# Computed maximum gap near the Fermi level and maximum atomic spin moment of point defects in crystals that contain magnesium

GPAW calculations at the HSE06@PBE level provide the maximum gap near the Fermi level and maximum atomic spin moment listed here for 8 point defects in crystals that contain magnesium. Relaxation of the structures had been done with PBE in advance.

| crystal | crystal structure | defect | max. gap near the Fermi level (eV) | max. spin moment of an atom (μB) |
|---|---|---|---|---|
| MgTe | wurtzite | Bi-doped, cell of 36 atoms | 1.16 | 0.234 |
| MgSn2O3 | P2_1/m | Au-doped, cell of 24 atoms | 1.55 | 0.456 |
| Sr2MgB2O6 | C2/m | 25% Ge | 2.33 | 0.173 |
| MgMo2P2O10 | P1 | P vacancy (site 1 of 2), cell of 29 atoms | 2.47 | 0.788 |
| MgZn3O4 | Pm-3m | F interstitial, cell of 33 atoms | 2.56 | 0.308 |
| MgZnW2O8 | P2 | Cl-doped, cell of 24 atoms | 3.09 | 0.617 |
| BaMgCl2F2 | Cm | Se-doped, cell of 24 atoms | 3.44 | 0.308 |
| MgSiO3 | R32 | Mg vacancy, cell of 39 atoms | 5.19 | 0.221 |

Maximum atomic spin moment ranges from 0.173 μB for Sr2MgB2O6 with 25% Ge to 0.788 μB for the P vacancy in MgMo2P2O10. No clear relation between maximum atomic spin moment and maximum gap near the Fermi level can be seen in this table.